For 14 lutetium-doped crystals, the table gives the density of states near the Fermi level and change in volume per atom obtained from PBEsol calculations in VASP.

| crystal | crystal structure | defect | DOS within 0.4 eV of the Fermi level (states/eV per atom) | change in volume (%) |
|---|---|---|---|---|
| YB6 | Pm-3m | Lu-doped, cell of 56 atoms | 0.12 | -0.004 |
| TaSi4C5 | P3m1 | Lu-doped, cell of 40 atoms | 0.16 | 1.149 |
| YMg2B6 | Cmmm | Lu-doped, cell of 36 atoms | 0.20 | -0.783 |
| YTaBe2Si2 | P-3m1 | Lu-doped, cell of 24 atoms | 0.21 | -0.792 |
| SrCu4As2 | R-3m | Lu-doped, cell of 28 atoms | 0.22 | -3.020 |
| Au5Sn | R32 | Lu-doped, cell of 24 atoms | 0.32 | 1.661 |
| ZrAl3 | Cu3Au type | Lu-doped, cell of 32 atoms | 0.41 | 0.662 |
| BaSrPt2As2 | P-3m1 | Lu-doped, cell of 24 atoms | 0.47 | -3.418 |
| IrO2 | P4_2/mnm | Lu-doped, cell of 24 atoms | 0.51 | 3.588 |
| BaSrBi6 | P4/mmm | Lu-doped, cell of 32 atoms | 0.55 | -1.349 |
| ScCd3 | P6_3/mmc | Lu-doped, cell of 24 atoms | 0.56 | 1.011 |
| La2InRu6Si3 | Pmm2 | Lu-doped, cell of 24 atoms | 0.85 | -1.601 |
| CeMo2Si2C | Cmmm | Lu-doped, +1% biaxial strain in the (110) plane, cell of 24 atoms | 0.88 | -0.313 |
| La3Al | Cu3Au type | Lu-doped, cell of 32 atoms | 1.13 | -0.659 |

The change in volume per atom ranges from -3.418 % for Lu-doped BaSrPt2As2 to 3.588 % for Lu-doped IrO2. No clear link between the change in volume per atom and the density of states near the Fermi level appears among these crystals. Of the entries, 3 contain strontium, and their mean change in volume per atom is -2.596 %, compared with 0.356 % for the remaining crystals.